## Calculated maximum atomic spin moment and maximum gap near the Fermi level of point defects in crystals that contain sulfur

The following table gives calculated values for 10 point defects in crystals that contain sulfur: the maximum atomic spin moment and maximum gap near the Fermi level, obtained with r2SCAN in GPAW 26.7.0.

```
crystal    crystal structure                                               defect  max. spin moment of an atom (μB)  max. gap near the Fermi level (eV)
Cd2HgSeS2               P3m1                           Mn-doped, cell of 24 atoms                             4.293                                0.43
VAg3Se3S                 R3m                           Cl-doped, cell of 32 atoms                             1.240                                0.56
CdS              zinc blende                           Fe-doped, cell of 32 atoms                             3.343                                1.36
AlGaAg2S4                I-4                         Ga vacancy, cell of 31 atoms                             0.218                                1.84
CaB2S4                  Cccm                           Sc-doped, cell of 42 atoms                             0.561                                2.00
Li3NbS4                P-43m                                             6.25% As                             0.265                                2.03
AlAgS2                 I-42d                           Cd-doped, cell of 32 atoms                             0.050                                2.28
SiS2                   I-42d                           Au-doped, cell of 24 atoms                             0.131                                2.37
Mg2SeS                   R3m  Mg vacancy (next to 1 S and 3 Se), cell of 31 atoms                             0.276                                2.45
AlPS4                    I-4                                               20% Ge                             0.082                                2.69
```

No crystal in the table has a maximum gap near the Fermi level above that of AlPS4 with 20% Ge, which is 2.69 eV, and none has one below that of Mn-doped Cd2HgSeS2, which is 0.43 eV. On the whole, the maximum atomic spin moment and the maximum gap near the Fermi level move in opposite directions: where the maximum atomic spin moment is larger, the maximum gap near the Fermi level is mostly smaller. Not every pair follows the tendency. The Mg vacancy in Mg2SeS has the larger maximum atomic spin moment (0.276 μB, compared with 0.218 μB for the Ga vacancy in AlGaAg2S4), yet its maximum gap near the Fermi level is larger (2.45 eV, compared with 1.84 eV).